Calculated values of mean nearest-neighbour distance and density for 11 crystals that contain barium are collected in the table. The calculations used revPBE in the unnamed plane-wave code. Only the formula is needed for the mean atomic mass, so this column is not a calculated result.

```
crystal        structure  mean nearest-neighbour distance (Å)  mean atomic mass (u)  density (g/cm³)
Ba2ZrSnO6         P4/mmm                                2.278                    58            6.380
BaBe3O4            P-62c                                1.751                    29            4.216
BaHf2PbO6         P4/mmm                                2.279                    80            8.868
Ba2TaAlO6          Fm-3m                                2.181                    58            7.285
Ba2ZrPbO6         P4/mmm                                2.310                    67            6.949
Ba4Zr2SnPbO12     I4/mmm                                2.289                    62            6.678
Ba2PbBiO6           C2/m                                2.322                    79            7.636
Ba2PbBiS6           C2/m                                2.816                    88            4.962
BaZrHfPbO6          Pmmm                                2.282                    71            7.842
BaTaAlPbO6         F-43m                                2.160                    65            8.345
BaZr2PbO6         P4/mmm                                2.290                    62            6.830
```

As a rule, a larger mean nearest-neighbour distance goes with a higher mean atomic mass in this table. Against the trend, the mean atomic mass of Ba2ZrPbO6 (67 u) is lower than that of BaHf2PbO6 (80 u), even though the mean nearest-neighbour distance of Ba2ZrPbO6 is larger, 2.310 Å against 2.279 Å. Likewise, Ba2ZrSnO6 has a larger mean nearest-neighbour distance than BaTaAlPbO6 (2.278 Å vs. 2.160 Å), and still the mean atomic mass of Ba2ZrSnO6, 58 u, is lower than that of BaTaAlPbO6, 65 u. At the top of the range, Ba2PbBiS6 reaches a mean nearest-neighbour distance of 2.816 Å. At the bottom stands BaBe3O4 with 1.751 Å.